The volume per atom, density and Young's modulus of crystals of space group Cm that contain phosphorus

The table lists the volume per atom, density and Young's modulus of 7 crystals of space group Cm that contain phosphorus. All values were calculated with PET-MAD-S 1.6 in UPET.

```
crystal     volume per atom (Å³)  density (g/cm³)  Young's modulus (GPa)
Nb6AsP5                    16.24            6.708                    244
TaNbAs2P2                  17.12            7.851                    208
AlIn5AsPN4                 17.69            5.969                    115
Al4AsP3                    21.09            2.714                    114
Al6SbAsP4                  22.25            3.000                    105
In6AsP5                    26.16            4.859                     75
K4AgAuP2                   27.83            3.901                     30
```

The order by Young's modulus is the order by volume per atom turned around. In Young's modulus, Nb6AsP5 leads the table with 244 GPa. K4AgAuP2 comes last with 30 GPa.